This table gives 13 crystals that contain scandium with their band gaps, calculated in the unnamed code with HSE06. Relaxation of the structures was done earlier, with PBE. Mean atomic mass is not a calculated result. It follows from the formula.

| crystal | mean atomic mass (u) | band gap (eV) |
|---|---|---|
| ScMnO3 (R-3c) | 29.58 | 0.000 |
| ScAgSO (I-4m2) | 50.22 | 1.058 |
| Sc4AlN5 (R-3m) | 27.68 | 1.181 |
| Sc3InN4 (Pm-3m) | 38.21 | 1.492 |
| YScAlN3 (C2/c) | 33.81 | 1.651 |
| Sc2CO (R3m) | 29.48 | 1.874 |
| ScAl2InN4 (P3m1) | 33.72 | 2.678 |
| Sc2Zn2CdO6 (R3m) | 39.01 | 2.694 |
| ScHO (Fddd) | 20.65 | 2.944 |
| ScAlGaBiO6 (R3) | 44.66 | 4.171 |
| Sc2TaNbO8 (C2) | 40.98 | 4.889 |
| ScGaO3 (R32) | 32.54 | 5.407 |
| ScAlO3 (R32) | 23.99 | 6.297 |

Band gap and mean atomic mass are not clearly related here. Of all entries, ScAlO3 has the largest band gap, 6.297 eV, and ScMnO3 the smallest band gap, 0.000 eV.

Some of these crystals exist only on paper, and calculations of this kind do not show which ones can be made.